We ran CHGNet 0.3.0 calculations in the chgnet package on 19 crystals that contain carbon and collected their mean nearest-neighbour distance and density in the table below. Unlike the other columns, the mean atomic mass is simply worked out from the formula.

```
crystal   structure  mean atomic mass (u)  mean nearest-neighbour distance (Å)  density (g/cm³)
MgAg3C        Pm-3m                  72.0                                2.349             7.32
PrRu3C2      P6/mmm                  78.0                                2.309             9.87
ZrHfCN           Cm                  73.9                                2.298             9.91
Cs2PtC2       P-3m1                  97.0                                2.272             5.18
Nb2CO         P-6m2                  53.5                                2.264             7.41
HfTaCN          R3m                  96.4                                2.230            13.88
Ge7C          P-43m                  65.1                                2.218             5.34
NbMoC2         Pmm2                  53.2                                2.217             7.98
NbWCN            Cm                  75.7                                2.194            11.50
GeC       rock salt                  42.3                                2.176             6.82
Ti5CN4         I4/m                  30.7                                2.123             5.26
Cr6Cu2CN      Fm-3m                  46.5                                2.055             7.03
Si2GeC          R3m                  35.2                                2.019             4.01
Al4C3          R-3m                  20.6                                1.968             2.93
HfSiC2       P6_3mc                  57.6                                1.941             7.52
Si5GeC6        P3m1                  23.8                                1.897             3.67
SiC            P3m1                  20.0                                1.894             3.17
CdCO3          R-3c                  34.5                                1.508             4.73
FeCuC2O6        R-3                  23.9                                1.467             4.04
```

Crystals with a larger mean nearest-neighbour distance tend to have a higher mean atomic mass as well, though this is a tendency and not a strict rule. An exception to watch for is MgAg3C. Its mean nearest-neighbour distance of 2.349 Å is above the 2.230 Å of HfTaCN, and still its mean atomic mass (72.0 u) is lower than that of HfTaCN (96.4 u). We see the same kind of break with Nb2CO and NbWCN too. For mean nearest-neighbour distance, Nb2CO has 2.264 Å and NbWCN has 2.194 Å, so the mean nearest-neighbour distance of Nb2CO is larger. For mean atomic mass, however, Nb2CO has 53.5 u and NbWCN has 75.7 u, which means the mean atomic mass of Nb2CO is lower.